Band gap and effective hole mass of crystals that contain aluminium

Below are LDA values of band gap and effective hole mass for 11 crystals that contain aluminium, obtained with PySCF 2.15.1. Before these calculations, each structure was relaxed with PBEsol. The mean atomic mass requires no calculation beyond the formula. Band gaps from LDA are usually smaller than measured ones.

| crystal | structure | mean atomic mass (u) | band gap (eV) | hole mass (mₑ) |
|---|---|---|---|---|
| YAlN2 | P-4m2 | 36 | 0.82 | 1.162 |
| Al3AsP2 | P3m1 | 36 | 1.30 | 0.303 |
| Al2InAsP2 | I-4m2 | 51 | 1.48 | 0.231 |
| AlGaIn2N4 | P3m1 | 48 | 0.52 | 0.291 |
| Al2AsP | P-4m2 | 40 | 1.28 | 0.279 |
| Al5Sb4As | I-4 | 70 | 1.26 | 0.187 |
| Al5AsP4 | I-4 | 33 | 1.49 | 0.318 |
| Sc2AlGaN4 | P3m1 | 30 | 2.72 | 3.192 |
| Al4Sb3As | P-4m2 | 69 | 0.94 | 0.183 |
| Al5As4P | Imm2 | 47 | 1.38 | 0.249 |
| AlBP2 | P3m1 | 25 | 0.32 | 0.407 |

Band gap and mean atomic mass show no clear relation in this table.